The table lists the band gap and mean nearest-neighbour distance of 10 sheets that contain bromine. All values were calculated with rev-vdW-DF2 in Quantum ESPRESSO.

| crystal | form | band gap (eV) | mean nearest-neighbour distance (Å) |
|---|---|---|---|
| CdBr2 | turned 180°, Br over Cd | 2.92 | 2.80 |
| PbBrF | 2 layers | 2.74 | 2.76 |
| PbIBr | single layer | 2.71 | 3.12 |
| PbBr2 | parallel, Br over Pb | 2.64 | 3.06 |
| InBr3 | 3 layers | 2.42 | 2.71 |
| SnPbBr4 | single layer | 2.24 | 3.02 |
| Ge2PBr | single layer | 1.21 | 2.50 |
| GePbPBr | single layer | 0.77 | 2.64 |
| CuBr2 | 3 layers | 0.00 | 2.42 |
| PdBr2 | 2 layers | 0.00 | 2.65 |

- In most cases, the crystal with the larger mean nearest-neighbour distance also has the larger band gap.
- PbIBr and CdBr2 form an exception. PbIBr has the larger mean nearest-neighbour distance of the two, with 3.12 Å against 2.80 Å. Its band gap, however, is smaller, with 2.71 eV against 2.92 eV.
- Likewise, PbBr2 has a larger mean nearest-neighbour distance than PbBrF, with 3.06 Å against 2.76 Å. Despite this, the band gap of PbBr2 is smaller than that of PbBrF, with 2.64 eV against 2.74 eV.
- PbIBr has the largest mean nearest-neighbour distance in the table, at 3.12 Å. CuBr2 has the smallest, at 2.42 Å.